The table below gives the lattice parameter a, density and formation energy of 7 crystals of space group P6_422, calculated with MACE-MPA-0 in MACE. The mean atomic mass listed here requires no calculation beyond averaging the atomic masses in the formula.

| crystal | a (Å) | density (g/cm³) | formation energy (eV/atom) | mean atomic mass (u) |
|---|---|---|---|---|
| LuPO4 | 6.76 | 5.43 | −3.17 | 45.0 |
| SnO2 | 5.94 | 3.63 | −1.44 | 50.2 |
| NbSi2 | 4.79 | 5.62 | −0.57 | 49.7 |
| VSi2 | 4.56 | 4.70 | −0.49 | 35.7 |
| TaSi2 | 4.76 | 9.08 | −0.49 | 79.0 |
| ZnTe | 4.33 | 6.03 | −0.34 | 96.5 |
| VGe2 | 4.80 | 7.42 | −0.16 | 65.4 |

- On balance, a higher density goes with a higher mean atomic mass in this set.
- LuPO4 and SnO2 illustrate an exception: the density of LuPO4 (5.43 g/cm³) is higher than that of SnO2 (3.63 g/cm³), but the mean atomic mass of LuPO4 (45.0 u) is lower than that of SnO2 (50.2 u).
- Although its atoms are heavier, SnO2 is the less dense of the two because they take up more room, 22.957 Å³ per atom against 13.757 Å³ for LuPO4.
- Moving down the group within the series VSi2 4.70 g/cm³, NbSi2 5.62 g/cm³, TaSi2 9.08 g/cm³, the density goes up each time.